# Maximum gap near the Fermi level and distance to the site's neighbours calculated for phosphorus-doped crystals

We calculated the maximum gap near the Fermi level and distance to the site's neighbours of 18 phosphorus-doped crystals with PBEsol in GPAW 26.7.0. The table gives the values.

```json
[
  {"crystal": "MoSe2", "crystal structure": "–", "defect": "P-doped, sheet, cell of 36 atoms", "max. gap near the Fermi level (eV)": 1.50, "mean distance to neighbours (Å)": 2.4176},
  {"crystal": "ZrO2", "crystal structure": "P4_2/nmc", "defect": "P-doped, cell of 24 atoms", "max. gap near the Fermi level (eV)": 1.44, "mean distance to neighbours (Å)": 2.3722},
  {"crystal": "Zn2SeS", "crystal structure": "R3m", "defect": "P-doped, cell of 28 atoms", "max. gap near the Fermi level (eV)": 1.37, "mean distance to neighbours (Å)": 2.2879},
  {"crystal": "ZrPtSi", "crystal structure": "half-Heusler", "defect": "P-doped, cell of 24 atoms", "max. gap near the Fermi level (eV)": 1.35, "mean distance to neighbours (Å)": 2.6583},
  {"crystal": "ZnTe", "crystal structure": "zinc blende", "defect": "P-doped, cell of 32 atoms", "max. gap near the Fermi level (eV)": 1.34, "mean distance to neighbours (Å)": 2.3108},
  {"crystal": "Na6ZnSe4", "crystal structure": "P6_3mc", "defect": "P-doped, cell of 44 atoms", "max. gap near the Fermi level (eV)": 1.32, "mean distance to neighbours (Å)": 2.3249},
  {"crystal": "SiO2", "crystal structure": "P4_2/mnm", "defect": "P-doped, cell of 24 atoms", "max. gap near the Fermi level (eV)": 1.27, "mean distance to neighbours (Å)": 2.0840},
  {"crystal": "SiGeS4", "crystal structure": "I-4", "defect": "P-doped, cell of 30 atoms", "max. gap near the Fermi level (eV)": 1.09, "mean distance to neighbours (Å)": 2.2873},
  {"crystal": "Al4C3", "crystal structure": "R-3m", "defect": "P-doped, +1.5% biaxial strain in the (0001) plane, cell of 28 atoms", "max. gap near the Fermi level (eV)": 1.05, "mean distance to neighbours (Å)": 2.2770},
  {"crystal": "BiSb3Te6", "crystal structure": "–", "defect": "P-doped, sheet, cell of 20 atoms", "max. gap near the Fermi level (eV)": 0.78, "mean distance to neighbours (Å)": 2.6742},
  {"crystal": "Ba2ZrSnO6", "crystal structure": "P4/mmm", "defect": "P-doped, cell of 40 atoms", "max. gap near the Fermi level (eV)": 0.65, "mean distance to neighbours (Å)": 2.3798},
  {"crystal": "Al2SbAs", "crystal structure": "P-4m2", "defect": "P-doped, cell of 32 atoms", "max. gap near the Fermi level (eV)": 0.64, "mean distance to neighbours (Å)": 2.4244},
  {"crystal": "Cd4Te3Se", "crystal structure": "R3m", "defect": "P-doped, cell of 32 atoms", "max. gap near the Fermi level (eV)": 0.50, "mean distance to neighbours (Å)": 2.5033},
  {"crystal": "GeSb2Te3Se", "crystal structure": "–", "defect": "P-doped, sheet, cell of 28 atoms", "max. gap near the Fermi level (eV)": 0.35, "mean distance to neighbours (Å)": 2.9175},
  {"crystal": "SiGe2", "crystal structure": "F222", "defect": "P-doped, −1% biaxial strain in the (110) plane, cell of 30 atoms", "max. gap near the Fermi level (eV)": 0.31, "mean distance to neighbours (Å)": 2.4086},
  {"crystal": "Si7Ge", "crystal structure": "P-43m", "defect": "P-doped, cell of 32 atoms", "max. gap near the Fermi level (eV)": 0.28, "mean distance to neighbours (Å)": 2.3527},
  {"crystal": "Zn2CdTeS2", "crystal structure": "P3m1", "defect": "P-doped, cell of 36 atoms", "max. gap near the Fermi level (eV)": 0.25, "mean distance to neighbours (Å)": 2.4048},
  {"crystal": "SiGe", "crystal structure": "wurtzite", "defect": "P-doped, cell of 48 atoms", "max. gap near the Fermi level (eV)": 0.20, "mean distance to neighbours (Å)": 2.3457}
]
```

Within this set, knowing the maximum gap near the Fermi level of a crystal said little about its distance to the site's neighbours. In this set, the distance to the site's neighbours was largest for P-doped GeSb2Te3Se, with 2.9175 Å, and smallest for P-doped SiO2, with 2.0840 Å.